## Density, lattice parameter a and density of states near the Fermi level for a set of crystals with the half-Heusler structure

The table below lists the density, lattice parameter a and density of states near the Fermi level of 12 crystals with the half-Heusler structure, as calculated with r2SCAN in VASP. Of the quantities listed, only the mean atomic mass is independent of the calculations, since it is fixed by the formula.

```
crystal  density (g/cm³)  mean atomic mass (u)   a (Å)  DOS within 0.2 eV of the Fermi level (states/eV per atom)
CoNiSi              6.35                    49  5.3429                                                       1.16
GaAgC               7.58                    63  5.4981                                                       0.17
AgHgO              10.79                   108  5.8446                                                       0.23
ZnNiSb              8.02                    82  5.8838                                                       0.36
HgPtSi             12.02                   141  6.1642                                                       0.47
InNiSn              8.27                    97  6.1688                                                       0.34
InIrAs             10.71                   127  6.1878                                                       0.50
ScAlAu              7.13                    90  6.3048                                                       1.14
MgPdBi              8.36                   113  6.4619                                                       0.38
MgAgSb              6.12                    85  6.5070                                                       0.12
HfZnSb              8.42                   122  6.6073                                                       1.27
LuPtBi             13.21                   193  6.6278                                                       0.05
```

At the extremes of the table are LuPtBi, whose density of 13.21 g/cm³ is the highest density listed, and MgAgSb, whose density of 6.12 g/cm³ is the lowest density. A higher density is, for the most part, accompanied by a higher mean atomic mass. GaAgC departs from this trend. Its density is higher than that of MgAgSb (7.58 g/cm³ against 6.12 g/cm³), yet its mean atomic mass is lower (63 u against 85 u). Although the atoms of MgAgSb are heavier, it is the less dense of the two, because they occupy more room: 22.96 Å³ per atom against 13.85 Å³ for GaAgC. Since density is the mean atomic mass divided by the volume per atom, this accounts for the difference entirely.